Calculations with PBE in VASP give the mean nearest-neighbour distance and density of states near the Fermi level of the 9 crystals of space group R3m that contain nitrogen listed below. Unlike the other columns, the mean atomic mass comes from the chemical formula, not from the calculations.

| crystal | mean nearest-neighbour distance (Å) | mean atomic mass (u) | DOS within 0.2 eV of the Fermi level (states/eV per atom) |
|---|---|---|---|
| VWN | 2.07 | 83 | 0.648 |
| ZrTaNb2N4 | 2.21 | 64 | 0.425 |
| Ti4VCN4 | 2.11 | 31 | 0.477 |
| TiTa2Nb2N5 | 2.18 | 67 | 0.462 |
| Zr2Hf2C3N | 2.30 | 74 | 0.157 |
| CaSnPN | 2.50 | 51 | 0.101 |
| TaNb2V2N5 | 2.14 | 54 | 0.646 |
| ZrTiN2 | 2.03 | 42 | 0.425 |
| ZrHf3CN3 | 2.27 | 85 | 0.286 |

The mean nearest-neighbour distance ranges from 2.03 Å for ZrTiN2 to 2.50 Å for CaSnPN. In general, the density of states near the Fermi level is lower where the mean nearest-neighbour distance is larger, though not in every case. The tendency does not hold for TaNb2V2N5 and ZrTiN2. The mean nearest-neighbour distance of TaNb2V2N5 is larger (2.14 Å against 2.03 Å), but its density of states near the Fermi level is higher (0.646 states/eV per atom against 0.425 states/eV per atom).